The change in volume per atom, substitution energy, distance to the site's neighbours and density of states near the Fermi level shown here were calculated for 11 carbon-doped crystals that contain nitrogen with the unnamed plane-wave code at the PBE level.

```
crystal    crystal structure                                                               defect  change in volume (%)  substitution energy (eV)  mean distance to neighbours (Å)  DOS within 0.4 eV of the Fermi level (states/eV per atom)
W2MoN3                   R32                                            C-doped, cell of 24 atoms                  0.13                      −0.5                             2.18                                                        0.5
TaW2Mo2N5               P3m1                                            C-doped, cell of 40 atoms                  0.04                      −0.5                             2.18                                                        0.5
TiMo7N8                 P3m1                                            C-doped, cell of 32 atoms                  0.26                       0.8                             2.16                                                        0.5
WMoN2               P6_3/mmc                                            C-doped, cell of 32 atoms                  0.16                      −0.1                             2.18                                                        0.4
HfTi2N3                 P2/m                                            C-doped, cell of 24 atoms                  0.60                       1.3                             2.15                                                        0.4
TaWN2                   Pmm2                                            C-doped, cell of 24 atoms                  0.30                       0.4                             2.23                                                        0.4
Zr4Hf3N7                C2/m                                            C-doped, cell of 28 atoms                  0.60                       1.2                             2.27                                                        0.3
ZrHfN2                   P-1                                            C-doped, cell of 32 atoms                  0.47                       1.1                             2.27                                                        0.3
In2AsN                   R3m    C-doped, −2% biaxial strain in the (0001) plane, cell of 28 atoms                  0.51                       1.2                             2.25                                                        0.2
NbN                  WC type  C-doped, −0.5% biaxial strain in the (0001) plane, cell of 54 atoms                 −0.04                       1.5                             2.23                                                        0.2
Ta2NbN3                  P-6                                            C-doped, cell of 36 atoms                  0.26                       1.3                             2.15                                                        0.1
```

Crystals that contain tungsten, 4 in number, average −0.2 eV in substitution energy, compared with 1.2 eV for the rest. Density of states near the Fermi level and substitution energy mostly change in opposite directions, with higher densities of states near the Fermi level going along with lower substitution energies. C-doped HfTi2N3 and C-doped ZrHfN2 go against this. C-doped HfTi2N3 has the higher density of states near the Fermi level (0.4 states/eV per atom against 0.3 states/eV per atom), yet its substitution energy, 1.3 eV, is higher than that of C-doped ZrHfN2, 1.1 eV.

The energies refer to neutral defects and to atoms taken from or returned to the pure elements.